### Computed minimum direct gaps for a set of crystals that contain hafnium

Calculations with revPBE in Quantum ESPRESSO gave the minimum direct gaps of 10 crystals that contain hafnium, which the table reports. Structural relaxation was done in advance, with PBEsol. The column of mean atomic mass is derived from the formula alone.

```
crystal            mean atomic mass (u)  minimum direct gap (eV)
HfSi2O6 (C2)                      36.74                     5.67
HfTi3O8 (Cmmm)                    37.51                     2.19
BaHfAl2O6 (R32)                   46.58                     3.45
Zr3HfO8 (Amm2)                    48.35                     4.29
HfTiO4 (P-4m2)                    48.39                     2.45
Hf2SiSnO8 (I-4m2)                 52.65                     3.70
SrCaHf2O6 (Amm2)                  58.07                     4.39
HfSnO4 (Pnc2)                     60.20                     3.18
HfSnO4 (P-4m2)                    60.20                     2.20
HfO2 (Pca2_1)                     70.16                     4.86
```

In the table, the minimum direct gap of HfSi2O6 (5.67 eV) is the largest, and that of HfTi3O8 (2.19 eV) the smallest. The table shows no clear relation between the minimum direct gap and the mean atomic mass. A similar minimum direct gap does not imply a similar mean atomic mass: HfTi3O8 has 2.19 eV and 37.51 u, HfSnO4 (P-4m2) has 2.20 eV and 60.20 u.